### Computed Poisson's ratio and formation energy for crystals that contain copper

Here we look at 14 crystals that contain copper. For each one, SevenNet-l3i5 calculations in SevenNet 0.13.0 gave the Poisson's ratio and formation energy shown in the table.

```
crystal             Poisson's ratio  formation energy (eV/atom)
CuIr (P4/mmm)                  0.43                      0.2818
Ni2Cu3 (C2/m)                  0.34                      0.0178
Co2Ni2Cu3Pd (Pmm2)             0.35                      0.0153
Co2CuPt (P2/m)                 0.36                     -0.0110
AlCoCuIr (P3m1)                0.34                     -0.0759
ZnCu2GeTe4 (Aem2)              0.35                     -0.1689
Cu2SnS3 (Cm)                   0.38                     -0.2903
GaCuS2 (P6_3/mmc)              0.38                     -0.3698
Y4In3Cu (Im-3m)                0.37                     -0.4239
AlCuRh2 (P4/mmm)               0.32                     -0.5556
YCu2SiGe (I4mm)                0.31                     -0.5647
BaCuIrAs2 (I-4m2)              0.36                     -0.5733
GaCuSO (P3m1)                  0.38                     -0.6987
Mg3Cu2O5 (I4/mmm)              0.32                     -1.7962
```

CuIr has the highest formation energy, 0.2818 eV/atom, and Mg3Cu2O5 the lowest, -1.7962 eV/atom. The Poisson's ratio does not follow the formation energy in any clear way here. Mean formation energy: -0.0239 eV/atom for the 3 crystals that contain cobalt, -0.4674 eV/atom for all others.